### Table: mean nearest-neighbour distance, surface energy and work function for films that contain bismuth

Here I collect 10 films that contain bismuth together with their mean nearest-neighbour distance, surface energy and work function. All values come from my own PBE calculations in Quantum ESPRESSO 7.5.

```json
[
  {"crystal": "NaYBi(100)", "crystal structure": "I4/mmm", "film": "9.0 Å", "mean nearest-neighbour distance (Å)": 3.1741, "surface energy (J/m²)": 0.724, "work function (eV)": 3.1},
  {"crystal": "KBiO3(11-20)", "crystal structure": "R-3c", "film": "12.1 Å", "mean nearest-neighbour distance (Å)": 2.2111, "surface energy (J/m²)": 0.650, "work function (eV)": 6.3},
  {"crystal": "PdBi2(001)", "crystal structure": "C2/m", "film": "5.6 Å", "mean nearest-neighbour distance (Å)": 2.8104, "surface energy (J/m²)": 0.397, "work function (eV)": 4.1},
  {"crystal": "Ga2InBi3(100)", "crystal structure": "I-4m2", "film": "7.0 Å", "mean nearest-neighbour distance (Å)": 2.8226, "surface energy (J/m²)": 0.302, "work function (eV)": 4.2},
  {"crystal": "SnPbBi2(11-20)", "crystal structure": "P3m1", "film": "7.6 Å", "mean nearest-neighbour distance (Å)": 3.1077, "surface energy (J/m²)": 0.280, "work function (eV)": 3.9},
  {"crystal": "NiBi(10-10)", "crystal structure": "NiAs type", "film": "10.9 Å", "mean nearest-neighbour distance (Å)": 2.6392, "surface energy (J/m²)": 0.665, "work function (eV)": 4.1},
  {"crystal": "BaHfBiSb(11-20)", "crystal structure": "R3m", "film": "6.6 Å", "mean nearest-neighbour distance (Å)": 3.0350, "surface energy (J/m²)": 0.611, "work function (eV)": 3.3},
  {"crystal": "NiPdBi2(11-20)", "crystal structure": "P-3m1", "film": "6.4 Å", "mean nearest-neighbour distance (Å)": 2.7024, "surface energy (J/m²)": 0.763, "work function (eV)": 4.4},
  {"crystal": "PdPtBiSb(11-20)", "crystal structure": "P3m1", "film": "6.4 Å", "mean nearest-neighbour distance (Å)": 2.7103, "surface energy (J/m²)": 0.698, "work function (eV)": 4.5},
  {"crystal": "VMnBi2(11-20)", "crystal structure": "P-3m1", "film": "4.2 Å", "mean nearest-neighbour distance (Å)": 2.8107, "surface energy (J/m²)": 0.474, "work function (eV)": 4.7}
]
```

As a rough rule, the larger the mean nearest-neighbour distance, the smaller the work function, with some exceptions. Not every pair fits. For VMnBi2(11-20) and NiBi(10-10) the mean nearest-neighbour distance is 2.8107 Å and 2.6392 Å, the work function 4.7 eV and 4.1 eV, so VMnBi2(11-20) has the larger work function in spite of its larger mean nearest-neighbour distance.